**Worked example: maximum atomic spin moment and minimum direct gap of crystals that contain iron**

The maximum atomic spin moment and minimum direct gap of 9 crystals that contain iron were calculated with HSE06 in VASP, and the results are collected in the following table. Before these calculations, the structures were relaxed with PBE, a different method. The mean atomic mass is simply obtained from the formula of each crystal, not from the calculations.

| crystal | structure | mean atomic mass (u) | max. spin moment of an atom (μB) | minimum direct gap (eV) |
|---|---|---|---|---|
| ScFe2BiO6 | R3 | 46.2 | 4.14 | 3.008 |
| YFeO3 | R-3c | 38.5 | 4.13 | 3.490 |
| InFe2BiO6 | R3 | 53.1 | 4.15 | 2.763 |
| ZrFeO3 | R3c | 39.0 | 3.65 | 3.317 |
| CrFeO3 | R3c | 31.2 | 4.14 | 3.180 |
| CsFeTe2 | C2/c | 111.0 | 3.57 | 1.710 |
| AlFe2BiO6 | R3 | 44.4 | 4.14 | 2.665 |
| KFeTe2 | C2/c | 87.5 | 3.54 | 1.374 |
| RbFeTe2 | C2/c | 99.1 | 3.56 | 1.531 |

Broadly speaking, the crystals with a higher mean atomic mass are those with a smaller minimum direct gap, though the link is a tendency rather than a rule. CsFeTe2 and KFeTe2 go against this tendency. CsFeTe2 has the higher mean atomic mass (111.0 u against 87.5 u), yet its minimum direct gap is larger: 1.710 eV against 1.374 eV. Along KFeTe2 1.374 eV, RbFeTe2 1.531 eV, CsFeTe2 1.710 eV, where only one element is exchanged for its heavier neighbour in the same group, the minimum direct gap goes up each time. The minimum direct gap ranges from 1.374 eV for KFeTe2 up to 3.490 eV for YFeO3.